### On the transverse speed of sound, density and elastic constant C33 of crystals that contain selenium

The table below lists the transverse speed of sound, density and elastic constant C33 of 7 crystals that contain selenium, as they were calculated with PBEsol in the unnamed plane-wave code. Calculations of this kind did not show whether all of these crystals could be made, and some of them existed only on paper.

| crystal | structure | transverse speed of sound (km/s) | density (g/cm³) | C33 (GPa) |
|---|---|---|---|---|
| Na3TaSe3S | R3m | 1.162 | 2.466 | 11 |
| Zn2AlAgSe4 | I-42m | 2.127 | 5.203 | 82 |
| MgCu2SiSe4 | I-42m | 2.253 | 4.768 | 83 |
| Cd3HgSe3S | R3m | 1.590 | 6.111 | 83 |
| Zn2CdHgSe4 | R3m | 1.766 | 6.225 | 101 |
| Hf5Se4 | I4/m | 2.198 | 10.850 | 171 |
| Nb4Se3S | P-6m2 | 3.386 | 7.873 | 306 |

Of all the crystals listed, Nb4Se3S had the highest transverse speed of sound and Na3TaSe3S the lowest. In most cases, a crystal with a higher elastic constant C33 than another also had a higher transverse speed of sound. An exception was found in Cd3HgSe3S and Zn2AlAgSe4. Although the elastic constant C33 was higher for Cd3HgSe3S (83 GPa) than for Zn2AlAgSe4 (82 GPa), the transverse speed of sound of Cd3HgSe3S was lower: 1.590 km/s against 2.127 km/s.